Listed are 9 aluminium-doped crystals with their distance to the site's neighbours, maximum gap near the Fermi level and change in volume per atom, as calculated in Quantum ESPRESSO with PBEsol.

| crystal | crystal structure | defect | mean distance to neighbours (Å) | max. gap near the Fermi level (eV) | change in volume (%) |
|---|---|---|---|---|---|
| SiGeO4 | Cmmm | Al-doped, +1% biaxial strain in the (001) plane, cell of 24 atoms | 1.89 | 3.0 | 1.13 |
| SiC | zinc blende | Al-doped, cell of 32 atoms | 1.98 | 1.2 | 1.03 |
| RuSi | P2_13 | Al-doped, cell of 32 atoms | 2.71 | 0.2 | 0.31 |
| InGaZnO4 | R3m | Al-doped, cell of 28 atoms | 1.83 | 1.3 | 0.20 |
| Mg2Cd4TeSe5 | P3m1 | Al-doped, cell of 48 atoms | 2.53 | 0.3 | 0.03 |
| MgZn7O8 | P3m1 | Al-doped, cell of 48 atoms | 1.81 | 0.6 | -0.01 |
| MgZn5O6 | C222 | Al-doped, cell of 24 atoms | 1.81 | 1.0 | -0.02 |
| Cd3Se2S | P3m1 | Al-doped, cell of 36 atoms | 2.43 | 0.6 | -0.27 |
| Cd2HgS3 | I-4m2 | Al-doped, cell of 30 atoms | 2.29 | 0.5 | -0.88 |

In most pairs of crystals, the one with the larger distance to the site's neighbours had the smaller maximum gap near the Fermi level. Against this tendency, Al-doped SiGeO4 had a larger distance to the site's neighbours than Al-doped MgZn7O8 (1.89 Å and 1.81 Å) but a larger maximum gap near the Fermi level (3.0 eV and 0.6 eV).